**Table of mean nearest-neighbour distances for crystals that contain copper**

For 9 crystals that contain copper, the mean nearest-neighbour distances were calculated with r2SCAN using VASP. The values are given below. The column with the mean atomic mass is derived from the formula, not from the calculated results.

| crystal | structure | mean nearest-neighbour distance (Å) | mean atomic mass (u) |
|---|---|---|---|
| CuAu3 | Cu3Au type | 2.84 | 163.6 |
| InCuAu2Sn | P3m1 | 2.72 | 138.2 |
| CdCu2I4 | I-42m | 2.65 | 106.7 |
| TaAlCuAg | F-43m | 2.72 | 94.8 |
| AlCuRuW | Pmmm | 2.62 | 93.9 |
| Cu3Sn | Pmmn | 2.61 | 77.3 |
| SrLuCuS3 | Cmcm | 2.49 | 70.4 |
| Cu2Si | P4/nmm | 2.37 | 51.7 |
| InCuSnO4 | Imma | 2.06 | 51.6 |

Where a crystal has a higher mean atomic mass than another, its mean nearest-neighbour distance is in most cases larger as well. An exception is found for CdCu2I4 and TaAlCuAg: CdCu2I4 has the higher mean atomic mass of the two (106.7 u against 94.8 u), yet its mean nearest-neighbour distance is smaller (2.65 Å against 2.72 Å). The smallest mean nearest-neighbour distance is obtained for InCuSnO4 (2.06 Å) and the largest mean nearest-neighbour distance for CuAu3 (2.84 Å).